**Table of effective hole mass, minimum direct gap and effective electron mass for crystals that contain zirconium**

This table gives the effective hole mass, minimum direct gap and effective electron mass of 10 crystals that contain zirconium as calculated with r2SCAN+D3(BJ) in GPAW 26.7.0. Mean atomic masses were worked out from the formulas and do not depend on the method of calculation.

```
crystal	hole mass (mₑ)	minimum direct gap (eV)	mean atomic mass (u)	electron mass (mₑ)
ZrMo2O8 (P-3m1)	2.863	3.6	37	0.9
ZrHfS4 (P3m1)	0.816	1.9	66	0.7
ZrHfTiS6 (R3)	0.692	1.3	57	0.7
Zr2Sn2SeS7 (P3m1)	0.338	1.4	60	0.6
ZrHfSnS6 (P3m1)	0.867	1.9	65	0.6
Zr2PtSnS8 (C2/m)	0.722	1.2	63	0.5
ZrHf3Se3S5 (Pm)	0.318	1.1	85	0.5
ZrPtSn2Se8 (P2/m)	0.496	0.6	96	0.5
ZrSnSe3S (P3m1)	0.978	1.3	80	0.4
ZrSn3Se8 (P-3m1)	0.352	0.5	90	0.4
```

- No crystal here exceeds ZrMo2O8 in minimum direct gap, which reaches 3.6 eV, and none falls below ZrSn3Se8, which comes to 0.5 eV.
- The effective electron mass and the minimum direct gap move mostly in the same direction: a larger effective electron mass usually goes with a larger minimum direct gap.
- The tendency does not hold for ZrHf3Se3S5 compared with ZrSnSe3S. With 0.5 mₑ its effective electron mass is larger than the 0.4 mₑ of ZrSnSe3S, while its minimum direct gap of 1.1 eV is smaller than 1.3 eV.
- For the 5 crystals that contain selenium, the minimum direct gap averages 1.0 eV. The others average 2.0 eV.